# Worked example: work function, density of states near the Fermi level and surface energy of films with (100) faces

We start with a table of 13 films with (100) faces. Its columns show the work function, density of states near the Fermi level and surface energy, each calculated with SIESTA at the PBE level.

| crystal | crystal structure | film | work function (eV) | DOS within 0.2 eV of the Fermi level (states/eV per atom) | surface energy (J/m²) |
|---|---|---|---|---|---|
| TaVN2(100) | Imm2 | 7.1 Å | 3.852 | 0.69 | 3.231 |
| TiW(100) | P2_1/m | 5.5 Å | 2.877 | 1.38 | 2.724 |
| FeNi2(100) | I4/mmm | 3.8 Å | 3.957 | 1.21 | 2.661 |
| TiMo(100) | Cmmm | 9.5 Å | 2.952 | 1.33 | 2.590 |
| Ni4Pt3(100) | C2/m | 10.7 Å | 5.084 | 1.68 | 2.283 |
| TiCu(100) | P4/nmm | 7.8 Å | 2.995 | 0.99 | 2.280 |
| HfTiN(100) | Cmmm | 7.0 Å | 2.946 | 0.76 | 2.211 |
| Cu6Pt(100) | C2/m | 12.9 Å | 4.399 | 0.35 | 1.754 |
| Co2NiSi6(100) | Immm | 3.8 Å | 4.502 | 0.53 | 1.607 |
| Hf2VC3(100) | C2/m | 20.3 Å | 3.821 | 0.35 | 1.532 |
| Ti4O5(100) | I4/m | 6.6 Å | 1.990 | 0.39 | 1.384 |
| HfNbO4(100) | Pmmn | 5.4 Å | 3.247 | 0.30 | 1.358 |
| RbHg2(100) | Imma | 10.6 Å | 1.754 | 0.48 | 0.460 |

There is a tendency here: the higher the density of states near the Fermi level, the higher the surface energy. It does not hold for every pair. Compare Ni4Pt3(100) with TaVN2(100). Although Ni4Pt3(100) has the higher density of states near the Fermi level of the two (1.68 states/eV per atom and 0.69 states/eV per atom), its surface energy of 2.283 J/m² is lower than the 3.231 J/m² of TaVN2(100). Of the crystals in the table, TaVN2(100) has the highest surface energy, at 3.231 J/m², and RbHg2(100) has the lowest, at 0.460 J/m².